This table gives the mean nearest-neighbour distance, lattice parameter c and lattice parameter b of 6 crystals of space group Pna2_1 that contain nitrogen as calculated with MACE-MPA-0+D3(BJ) in MACE 0.3.16. Mean atomic masses were worked out from the formulas and do not depend on the method of calculation.

| crystal | mean atomic mass (u) | mean nearest-neighbour distance (Å) | c (Å) | b (Å) |
|---|---|---|---|---|
| ZnSiN2 | 30.4 | 1.821 | 5.039 | 6.2954 |
| MgSiN2 | 20.1 | 1.824 | 4.973 | 6.4443 |
| ZnGeN2 | 41.5 | 1.913 | 5.224 | 6.4718 |
| MgGeN2 | 31.2 | 1.922 | 5.205 | 6.5991 |
| ScAlN2 | 25.0 | 1.926 | 4.925 | 6.7480 |
| Zn2NCl | 45.1 | 2.027 | 5.965 | 7.2931 |

Here the mean nearest-neighbour distance and the lattice parameter b put the crystals in one and the same order, without a single exchange of places. The largest lattice parameter b in this set belongs to Zn2NCl (7.2931 Å) and the smallest to ZnSiN2 (6.2954 Å).